## Calculated band gap and refractive index of crystals that contain oxygen

The table lists the band gap and refractive index of 9 crystals that contain oxygen. The values were calculated with PBEsol+D3(BJ) in the unnamed plane-wave code.

| crystal | structure | band gap (eV) | long-wavelength refractive index |
|---|---|---|---|
| Mg2SiO4 | spinel | 5.1 | 1.76 |
| Mg2TiO4 | spinel | 4.6 | 1.95 |
| MgO2 | Pa-3 | 4.0 | 1.75 |
| Mg2ZnO3 | P-3m1 | 3.2 | 1.94 |
| Mg2SnO4 | spinel | 2.1 | 1.97 |
| TiO2 | I4_1/amd | 2.1 | 2.58 |
| ScAl2Ag3O6 | C2/m | 1.7 | 2.50 |
| AlAgO2 | P6_3/mmc | 1.6 | 2.46 |
| KNbO3 | P4mm | 1.6 | 2.42 |

The table shows a tendency. The larger the band gap, the lower the refractive index, in most cases. TiO2 and KNbO3 are an exception. TiO2 has the larger band gap (2.1 eV against 1.6 eV). Yet its refractive index is higher, at 2.58 against 2.42. The refractive index of TiO2 is 2.58. This is the highest value in the table. The refractive index of MgO2 is the lowest, at 1.75.